**Calculated net spin moment per atom and work function of films with (001) faces that contain iron**

Listed here are 13 films with (001) faces that contain iron together with their net spin moment per atom and work function, as calculated in Quantum ESPRESSO 7.5 at the PBEsol level.

```
crystal          crystal structure                     film  net moment per atom (μB)  work function (eV)
FeNi2(001)                    P2/m                   18.1 Å                       1.3                5.14
MnFe2(001)                    Fmmm                   17.9 Å                       1.7                5.06
Fe2Co(001)                    Fmmm                   11.9 Å                       2.3                4.95
Fe(001)                        fcc                    3.4 Å                       2.7                4.87
FeCoP(001)                    Pnma                    6.5 Å                       0.7                4.63
Fe4B3(001)                    C2/c                    7.4 Å                       0.9                4.63
FeNi(001)                     Pmma                    8.6 Å                       1.7                4.62
MnFeNi2(001)                     –   9 Å, Mn at the surface                       1.8                4.61
CrAl2FeGe2(001)              P-4m2                   11.5 Å                       0.5                4.46
MnFe2Co2(001)                 C2/m                   13.3 Å                       2.2                4.43
Ta3Fe(001)                       –  13 Å, Fe at the surface                       0.5                4.35
Fe3Co2(001)                 I4/mmm                   14.1 Å                       2.4                4.08
Cd3Fe2O5(001)                    –  12 Å, Fe at the surface                       0.8                4.00
```

In this table there is no clear relation between the net spin moment per atom and the work function. In terms of work function, FeNi2(001) comes top with 5.14 eV and Cd3Fe2O5(001) bottom with 4.00 eV.